We calculated the formation energy, density and maximum atomic spin moment of 10 crystals of three elements with PBE, using VASP. The results are collected in the table.

| crystal | structure | formation energy (eV/atom) | density (g/cm³) | max. spin moment of an atom (μB) |
|---|---|---|---|---|
| CoRuSi2 | P2_1 | -0.58 | 7.33 | 0.736 |
| MnPdO2 | P4/mmm | -0.70 | 7.11 | 4.338 |
| FePt3B2 | Fmm2 | 0.00 | 15.51 | 2.571 |
| Co3Ni3Sn2 | Pmm2 | -0.02 | 9.42 | 1.287 |
| Fe2NiPt | I4/mmm | -0.17 | 11.96 | 2.789 |
| Ga2FeCo | Pmc2_1 | -0.10 | 8.20 | 2.096 |
| Co3CuTe4 | P2/m | -0.05 | 8.42 | 0.660 |
| Co5CuRu | P-6m2 | 0.11 | 9.45 | 1.659 |
| Mn2AlAu | P4/mmm | -0.09 | 9.15 | 3.377 |
| Fe3CoB4 | Pm | -0.37 | 7.07 | 1.298 |

As a tendency, a higher density went with a higher formation energy in this table. The trend did not hold for Fe2NiPt and Co3CuTe4: Fe2NiPt had the higher density (11.96 g/cm³, against 8.42 g/cm³ for Co3CuTe4), but its formation energy, -0.17 eV/atom, was lower than that of Co3CuTe4, -0.05 eV/atom. MnPdO2 and Fe3CoB4 had nearly the same density (7.11 g/cm³ and 7.07 g/cm³) but clearly different formation energies (-0.70 eV/atom and -0.37 eV/atom). Of the crystals in the table, FePt3B2 had the highest density (15.51 g/cm³) and Fe3CoB4 the lowest density (7.07 g/cm³).